The volumes per atom of crystals of two elements

The volumes per atom in the following table were computed in ABINIT with PBE+D3(BJ), for 8 crystals of two elements. Do not count the mean atomic mass among the results. You can work it out from the formula.

| crystal | volume per atom (Å³) | mean atomic mass (u) |
|---|---|---|
| TiTe2 (CdI2 type) | 25.35 | 101.0 |
| LaN (P4/nmm) | 17.72 | 76.5 |
| SnO (P4/nmm) | 17.29 | 67.4 |
| TiAu (WC type) | 16.58 | 122.4 |
| NbAl3 (I4/mmm) | 15.42 | 43.5 |
| TiSi2 (Cmcm) | 13.70 | 34.7 |
| SiP (CsCl type) | 13.58 | 29.5 |
| ZrB2 (P6/mmm) | 10.02 | 37.6 |

For TiTe2 the volume per atom is 25.35 Å³. No crystal in the table goes above that. For ZrB2 it is 10.02 Å³, and none goes below. A rough rule holds in this set. A higher mean atomic mass tends to come with a larger volume per atom. Treat it as a tendency only. The trend does not hold for every pair. Compare TiAu with LaN. The mean atomic mass of TiAu is 122.4 u, that of LaN is 76.5 u. But the volume per atom of TiAu is smaller, at 16.58 Å³ against 17.72 Å³.